Crystals that contain zirconium: density of states near the Fermi level and mean nearest-neighbour distance

Calculations with SCAN in VASP gave the density of states near the Fermi level and mean nearest-neighbour distance of the 11 crystals that contain zirconium listed here.

```
crystal	DOS within 0.2 eV of the Fermi level (states/eV per atom)	mean nearest-neighbour distance (Å)
ZrHf3N4 (P4/mmm)	0.29	2.2444
ZrAl3 (I4/mmm)	0.32	2.7828
ZrWC (P3m1)	0.35	2.1883
Zr2TiTaN2 (Amm2)	0.43	2.1492
Zr2HfTiN2 (Amm2)	0.47	2.1778
ZrWGe (P3m1)	0.49	2.6085
ZrWSi (P3m1)	0.49	2.5406
Zr6NiTe2 (P-62m)	0.52	2.8085
Zr3Hg (Pm-3n)	0.72	2.8601
ZrRh (CsCl type)	0.85	2.8292
LiZr (CsCl type)	0.98	2.9087
```

LiZr had the highest density of states near the Fermi level in the table (0.98 states/eV per atom), and ZrHf3N4 had the lowest density of states near the Fermi level (0.29 states/eV per atom). Crystals with a higher density of states near the Fermi level mostly had a larger mean nearest-neighbour distance as well.

Zr2TiTaN2 was an exception when compared with ZrHf3N4. Its density of states near the Fermi level was higher, 0.43 states/eV per atom against 0.29 states/eV per atom, and yet its mean nearest-neighbour distance was smaller, 2.1492 Å against 2.2444 Å. Zr2HfTiN2 and ZrAl3 formed a further exception: Zr2HfTiN2 had the higher density of states near the Fermi level of the two (0.47 states/eV per atom against 0.32 states/eV per atom), yet its mean nearest-neighbour distance of 2.1778 Å was smaller than the 2.7828 Å of ZrAl3. Of the entries, 3 contain nitrogen. Their mean density of states near the Fermi level was 0.40 states/eV per atom, compared with 0.59 states/eV per atom for the others.